Table of mean nearest-neighbour distance, band gap and ionisation energy for films that contain phosphorus

Calculated values of mean nearest-neighbour distance, band gap and ionisation energy are tabulated for 7 films that contain phosphorus. The method is r2SCAN and the program VASP.

| crystal | crystal structure | film | mean nearest-neighbour distance (Å) | band gap (eV) | ionisation energy (eV) |
|---|---|---|---|---|---|
| BiPO4(001) | Cmcm | 7.2 Å | 1.664 | 4.585 | 7.443 |
| GaInP2(11-20) | P3m1 | 4.0 Å | 2.338 | 2.159 | 5.867 |
| CdSnP2(110) | I-42d | 4.2 Å | 2.454 | 1.605 | 5.760 |
| ZnSiP2(110) | I-42d | 5.7 Å | 2.225 | 0.484 | 5.686 |
| Ga2In3P5(100) | I-4m2 | 8.0 Å | 2.434 | 1.476 | 5.409 |
| AlIn2SbP2(010) | Imm2 | 4.3 Å | 2.462 | 1.247 | 4.668 |
| K4HgP2(11-20) | R-3m | 11.2 Å | 2.851 | 0.896 | 2.708 |

On the whole, the band gap is larger where the ionisation energy is higher. Compare ZnSiP2(110) with AlIn2SbP2(010): the ionisation energy is 5.686 eV and 4.668 eV respectively, so ZnSiP2(110) has the higher ionisation energy, yet its band gap is smaller (0.484 eV against 1.247 eV).